Table lists 9 crystals that contain silicon with net spin moment per atom and volume per atom, calculated with PBEsol in GPAW 26.7.0.

\begin{tabular}{lrr}
\hline
crystal & net moment per atom (μB) & volume per atom (Å³) \\
\hline
LuFe6Si3Ge3 (P-6m2) & 0.508 & 12.7 \\
FeCuSi2 (Pmn2\_1) & 0.235 & 12.3 \\
FeSiGe (Cmmm) & 0.327 & 13.0 \\
VNiSi (half-Heusler) & 0.294 & 13.3 \\
Fe2SiGe3 (Fmm2) & 0.000 & 13.4 \\
Ru2ReSi (Heusler) & 0.265 & 13.5 \\
Zr2VRu3Si3 (Amm2) & 0.133 & 14.8 \\
Hf3Co3SiGe2 (P-62m) & 0.059 & 14.5 \\
FeCu2SiTe4 (Fmm2) & 0.000 & 25.3 \\
\hline
\end{tabular}

In most rows a larger volume per atom goes with a smaller net spin moment per atom. Zr2VRu3Si3 and Fe2SiGe3 go against the trend. Volume per atom: 14.8 Å³ and 13.4 Å³. Net spin moment per atom: 0.133 μB and 0.000 μB, so the net spin moment per atom of Zr2VRu3Si3 is larger. FeCu2SiTe4 has the largest volume per atom in the table, 25.3 Å³. FeCuSi2 has the smallest, 12.3 Å³.